Results for crystals of space group P6_3/mmc: volume per atom and formation energy

This memo covers 19 crystals of space group P6_3/mmc. For each one the table gives volume per atom and formation energy, as calculated with MACE-MPA-0 in MACE.

<table>
<tr><th>crystal</th><th>volume per atom (Å³)</th><th>formation energy (eV/atom)</th></tr>
<tr><td>Al2W</td><td>17.17</td><td>0.3707</td></tr>
<tr><td>Ta2Sn</td><td>18.99</td><td>0.1325</td></tr>
<tr><td>GaRu3</td><td>14.10</td><td>0.0181</td></tr>
<tr><td>Zr3Zn</td><td>20.56</td><td>−0.1063</td></tr>
<tr><td>LaC6</td><td>10.82</td><td>−0.1298</td></tr>
<tr><td>Nb2Al</td><td>17.11</td><td>−0.1827</td></tr>
<tr><td>Li9Sn4</td><td>19.01</td><td>−0.3764</td></tr>
<tr><td>Co2Si</td><td>10.81</td><td>−0.3948</td></tr>
<tr><td>CrMoN2</td><td>9.32</td><td>−0.4524</td></tr>
<tr><td>Zr2InSi</td><td>22.44</td><td>−0.4569</td></tr>
<tr><td>LaMoGe3</td><td>20.06</td><td>−0.4744</td></tr>
<tr><td>V2GeC</td><td>11.73</td><td>−0.5159</td></tr>
<tr><td>Zr2Al3C4</td><td>12.09</td><td>−0.5331</td></tr>
<tr><td>Ti2TaC2</td><td>12.77</td><td>−0.6683</td></tr>
<tr><td>Nb2CS</td><td>13.90</td><td>−0.8200</td></tr>
<tr><td>LiAgO</td><td>11.69</td><td>−0.8452</td></tr>
<tr><td>SrNiS3</td><td>20.21</td><td>−0.8778</td></tr>
<tr><td>LaZnPt2</td><td>19.35</td><td>−0.9278</td></tr>
<tr><td>NbN</td><td>10.91</td><td>−0.9973</td></tr>
</table>

For formation energy, the range runs from −0.9973 eV/atom for NbN up to 0.3707 eV/atom for Al2W. We could not find any clear link between formation energy and volume per atom in these results. Crystals that contain aluminium (3 of them) average −0.1150 eV/atom in formation energy, compared with −0.4933 eV/atom for the remainder.